### Band gap, density and mean nearest-neighbour distance for a set of crystals that contain strontium

We consider here 8 crystals that contain strontium, whose band gap, density and mean nearest-neighbour distance were computed with PBE in GPAW and are listed in the table that follows. The band gaps obtained with PBE are, as a rule, smaller than those found by experiment.

| crystal | band gap (eV) | density (g/cm³) | mean nearest-neighbour distance (Å) |
|---|---|---|---|
| KSrLaWO6 (F-43m) | 2.55 | 5.686 | 2.202 |
| Ba3SrS4 (Pm-3m) | 2.24 | 4.048 | 3.181 |
| SrGa2In2 (Imm2) | 0.00 | 5.834 | 2.886 |
| Sr2ZrSi2O8 (P4bm) | 3.95 | 3.856 | 1.825 |
| SrCaS2 (P4/mmm) | 2.47 | 3.095 | 2.951 |
| SrRh2 (cubic Laves) | 0.00 | 8.291 | 2.907 |
| Sr2Bi (I4/mmm) | 0.00 | 5.320 | 3.453 |
| Sr2ZrHfO6 (P4/mmm) | 3.45 | 6.237 | 2.252 |

In most cases, the crystal with the larger band gap of a given pair is the one with the smaller mean nearest-neighbour distance. Compare Ba3SrS4 with SrGa2In2. With 2.24 eV against 0.00 eV, Ba3SrS4 has a larger band gap, yet its mean nearest-neighbour distance of 3.181 Å is larger than the 2.886 Å of SrGa2In2.